### Crystals that contain hydrogen: bulk modulus, band gap, volume per atom and density

For 17 crystals that contain hydrogen, the bulk modulus, band gap, volume per atom and density were calculated with PBE, using GPAW, and the results are collected in the table.

```
crystal           bulk modulus (GPa)  band gap (eV)  volume per atom (Å³)  density (g/cm³)
LuH2 (fluorite)                 92.1          0.000                10.526              9.3
Lu3TiH8 (Pm-3m)                100.3          0.000                 9.611              8.4
NbH2 (fluorite)                180.9          0.000                 7.849              6.7
LuTi3H8 (Pm-3m)                124.3          0.000                 7.960              5.7
SnH2 (fluorite)                 38.8          0.000                12.921              5.2
BaScGeH (P-6m2)                 45.4          0.000                23.068              4.6
Sr2AsH (P4/mmm)                 36.0          0.000                26.690              3.9
Cs2HI (P4/mbm)                   8.5          2.926                44.634              3.7
YHF2 (P4/mmm)                   58.0          4.079                20.113              2.6
KNaHI (P4mm)                    12.0          3.507                32.611              2.4
CaMgH4 (P2_1/m)                 40.6          2.367                10.718              1.8
K3NaH4 (Pm-3m)                  15.8          2.232                20.797              1.4
KNaH2 (P4/mmm)                  17.6          2.507                18.756              1.4
NaH (rock salt)                 23.4          3.774                14.064              1.4
KNa3H4 (Pm-3m)                  20.0          2.955                16.523              1.4
NaLiSiH6 (F-43m)                31.4          1.536                 9.710              1.2
AlH3 (Fd-3m)                    34.5          3.113                11.564              1.1
```

Crystals with a higher bulk modulus tend to have a smaller volume per atom. The tendency does not hold for YHF2 compared with NaLiSiH6. With 58.0 GPa its bulk modulus is higher than the 31.4 GPa of NaLiSiH6, while its volume per atom of 20.113 Å³ is larger than 9.710 Å³. The tendency is broken by BaScGeH and NaH as well. Here the higher bulk modulus belongs to BaScGeH, 45.4 GPa as opposed to 23.4 GPa, whereas the volume per atom is larger for BaScGeH (23.068 Å³) than for NaH (14.064 Å³). If only the 3 crystals that contain lutetium are taken, the mean bulk modulus is 105.6 GPa. For the crystals that remain it is 40.2 GPa.